**Data set of crystals of two elements with density of states near the Fermi level and Fermi velocity**

Listed below are the density of states near the Fermi level and Fermi velocity of 8 crystals of two elements, as calculated with r2SCAN+SOC in VASP. For the crystal structures, a prior relaxation with PBEsol was used. Mean atomic masses are derived from the formulas and do not come from the calculations.

```
crystal     structure  DOS within 0.2 eV of the Fermi level (states/eV per atom)  mean Fermi velocity (×10⁵ m/s)  mean atomic mass (u)
LuTe          WC type                                                      0.955                             3.9                151.28
LuTe        NiAs type                                                      0.750                             4.1                151.28
LuTe      zinc blende                                                      0.534                             5.6                151.28
LuHg        CsCl type                                                      0.520                             6.5                187.78
TaC       zinc blende                                                      0.325                             7.5                 96.48
PtSn2        fluorite                                                      0.315                             8.7                144.17
LuTe        rock salt                                                      0.488                             8.8                151.28
Al2Pt    antifluorite                                                      0.377                             9.8                 83.01
```

Crystals with a higher Fermi velocity mostly have a lower density of states near the Fermi level, though not every pair follows this. One exception is LuTe (rock salt): its Fermi velocity is higher than that of TaC (8.8 ×10⁵ m/s against 7.5 ×10⁵ m/s), yet its density of states near the Fermi level is higher, at 0.488 states/eV per atom against 0.325 states/eV per atom. In the comparison of Al2Pt with PtSn2, the tendency breaks down as well. The Fermi velocity is higher for Al2Pt (9.8 ×10⁵ m/s) than for PtSn2 (8.7 ×10⁵ m/s), but the density of states near the Fermi level of Al2Pt, 0.377 states/eV per atom, is higher than the 0.315 states/eV per atom found for PtSn2. For the crystals that contain lutetium, 5 in number, the mean density of states near the Fermi level is 0.649 states/eV per atom. The rest come to 0.339 states/eV per atom. At the top end of the density of states near the Fermi level range stands LuTe (WC type) with 0.955 states/eV per atom. The bottom end is PtSn2 with 0.315 states/eV per atom.